The following values of the Fermi velocity and density of states near the Fermi level refer to 14 crystals with the Heusler structure that contain germanium and were obtained from LDA calculations performed with GPAW 26.7.0.

| crystal | mean Fermi velocity (×10⁵ m/s) | DOS within 0.2 eV of the Fermi level (states/eV per atom) |
|---|---|---|
| TaRuGe2 | 2.35 | 1.504 |
| RuWGe2 | 3.71 | 1.062 |
| MnCrGe2 | 3.07 | 0.781 |
| CrCo2Ge | 1.69 | 0.731 |
| LiCo2Ge | 3.56 | 0.633 |
| VRuGe2 | 4.09 | 0.576 |
| LiPd2Ge | 7.28 | 0.435 |
| Ni2SiGe | 6.56 | 0.380 |
| ZnCu2Ge | 8.70 | 0.316 |
| MgCu2Ge | 7.66 | 0.245 |
| LiAg2Ge | 10.58 | 0.237 |
| Cu2AgGe | 10.11 | 0.229 |
| LiCu2Ge | 11.06 | 0.222 |
| Ru2SiGe | 8.67 | 0.176 |

The density of states near the Fermi level and the Fermi velocity tend to move in opposite directions: where the density of states near the Fermi level is higher, the Fermi velocity is mostly lower. One departure from this pattern concerns LiAg2Ge and Ru2SiGe. The density of states near the Fermi level of LiAg2Ge is higher (0.237 states/eV per atom against 0.176 states/eV per atom), while its Fermi velocity is higher (10.58 ×10⁵ m/s against 8.67 ×10⁵ m/s). Separating the 4 crystals that contain copper from the others gives mean Fermi velocity values of 9.38 ×10⁵ m/s and 5.16 ×10⁵ m/s respectively.